## Table of lattice parameter a and density for crystals with the zinc-blende structure

Listed below are 7 crystals with the zinc-blende structure with their lattice parameter a and density, as obtained from r2SCAN+D3(BJ) calculations in the unnamed code. The mean atomic mass follows directly from the formula of each crystal and is not a result of the calculations.

```
crystal  mean atomic mass (u)  a (Å)  density (g/cm³)
BiI                     167.9  7.453              5.4
AgSe                     93.4  5.873              6.1
InP                      72.9  5.880              4.8
ZnSe                     72.2  5.635              5.4
MoN                      55.0  4.615              7.4
ZnS                      48.7  5.362              4.2
SiC                      20.0  4.342              3.3
```

The lattice parameter a is largest for BiI (7.453 Å) and smallest for SiC (4.342 Å). The table shows a tendency for the lattice parameter a to be larger in crystals whose mean atomic mass is higher. The tendency does not hold in every case. Compare AgSe and InP: the former has the higher mean atomic mass (93.4 u against 72.9 u), but its lattice parameter a is smaller (5.873 Å against 5.880 Å).